Here we summarize r2SCAN calculations in VASP of the maximum gap near the Fermi level, defect formation energy and outward shift of the neighbours for 12 scandium vacancies.

| crystal | crystal structure | defect | max. gap near the Fermi level (eV) | defect formation energy (eV) | mean outward shift of neighbours (Å) |
|---|---|---|---|---|---|
| YSc2In3N6 | Cm | Sc vacancy (site 1 of 2), cell of 23 atoms | 0.8 | 9.46 | 0.168 |
| LaScAl2O6 | Imm2 | Sc vacancy, cell of 39 atoms | 3.9 | 12.49 | 0.240 |
| Sc5GaN6 | C2/m | Sc vacancy (site 3 of 3), cell of 35 atoms | 1.2 | 9.72 | 0.138 |
| Sc2GeTe4 | I-4m2 | Sc vacancy (site 1 of 2), cell of 34 atoms | 0.7 | 4.11 | 0.062 |
| Sc3C2F | P-3m1 | Sc vacancy (6-fold site), cell of 23 atoms | 0.4 | 8.87 | 0.083 |
| Sc2CdO4 | spinel | Sc vacancy, cell of 27 atoms | 2.6 | 14.18 | 0.247 |
| Sc3AlN4 | C2/m | Sc vacancy (site 1 of 2), cell of 31 atoms | 1.2 | 9.61 | 0.138 |
| YScInN3 | Imm2 | Sc vacancy, cell of 29 atoms | 1.8 | 9.33 | 0.225 |
| ScGaN2 | P3m1 | Sc vacancy, cell of 35 atoms | 0.8 | 10.06 | 0.053 |
| Sc2SO2 | P6_3/mmc | Sc vacancy, cell of 29 atoms | 2.4 | 11.84 | 0.207 |
| Y2Sc3InN6 | C2/m | Sc vacancy (site 1 of 2), cell of 23 atoms | 1.0 | 9.90 | 0.160 |
| ScInO3 | R-3 | Sc vacancy, cell of 39 atoms | 2.9 | 14.24 | 0.216 |

Of all the crystals listed, the Sc vacancy in LaScAl2O6 has the largest maximum gap near the Fermi level (3.9 eV) and the Sc vacancy in Sc3C2F the smallest (0.4 eV). If you sort the crystals by maximum gap near the Fermi level, the outward shift of the neighbours mostly increases along with it, though a few crystals break the pattern.

The trend does not hold for the Sc vacancy in Sc5GaN6 and the Sc vacancy in YSc2In3N6. With 1.2 eV against 0.8 eV, the Sc vacancy in Sc5GaN6 has the larger maximum gap near the Fermi level, and still its outward shift of the neighbours, at 0.138 Å, is smaller than that of the Sc vacancy in YSc2In3N6, at 0.168 Å. The Sc vacancy in ScGaN2 and the Sc vacancy in Sc3C2F also go against the tendency. The maximum gap near the Fermi level of the Sc vacancy in ScGaN2 is larger (0.8 eV against 0.4 eV), but its outward shift of the neighbours (0.053 Å) is smaller than that of the Sc vacancy in Sc3C2F (0.083 Å). The mean maximum gap near the Fermi level is 3.0 eV for the 4 crystals that contain oxygen and 1.0 eV for all others.

The defects are neutral, and their energies are for atoms exchanged with the pure elements.